The minimum direct gap and ionisation energy shown for these 9 sheets that contain selenium come from PBEsol+D3 calculations run in SIESTA.

```
crystal           form  minimum direct gap (eV)  ionisation energy (eV)
Bi2Se3    single layer                     1.35                   5.996
SnSe2         3 layers                     0.92                   5.919
GaSe      single layer                     2.33                   5.778
Al2SeS        2 layers                     2.45                   5.718
In4Se3S       2 layers                     1.26                   5.705
In3Se2S       2 layers                     1.25                   5.668
ZnBi2Se4  single layer                     1.23                   5.617
InSe          3 layers                     0.90                   5.459
Sb2Se3    single layer                     0.86                   5.214
```

The ionisation energy ranges from 5.214 eV for Sb2Se3 to 5.996 eV for Bi2Se3. A larger minimum direct gap mostly goes with a higher ionisation energy. In4Se3S has a larger minimum direct gap than SnSe2 (1.26 eV against 0.92 eV). Its ionisation energy, at 5.705 eV, is nevertheless lower than the 5.919 eV of SnSe2.